## Table of lattice parameter a and lattice parameter b for crystals of space group I2_12_12_1 that contain nitrogen

PBEsol calculations in Quantum ESPRESSO gave the lattice parameter a and lattice parameter b listed here for 9 crystals of space group I2_12_12_1 that contain nitrogen.

```
crystal   a (Å)  b (Å)
LaTiNO2   5.578  5.605
LaHfNO2   5.830  5.836
LaGeNO2   5.465  5.513
LaZrNO2   5.849  5.854
AlCuBrN   4.830  4.892
GaInAsN   5.211  5.407
LaTiSe2N  6.197  6.377
AlBPN     4.065  4.709
LaTiS2N   6.086  6.163
```

At the top of the range in lattice parameter b stood LaTiSe2N with 6.377 Å, and at the bottom AlBPN with 4.709 Å. The order by lattice parameter a matched the order by lattice parameter b throughout. Down the group (LaTiNO2 5.605 Å, LaZrNO2 5.854 Å, LaHfNO2 5.836 Å), the lattice parameter b went up at some steps and down at others.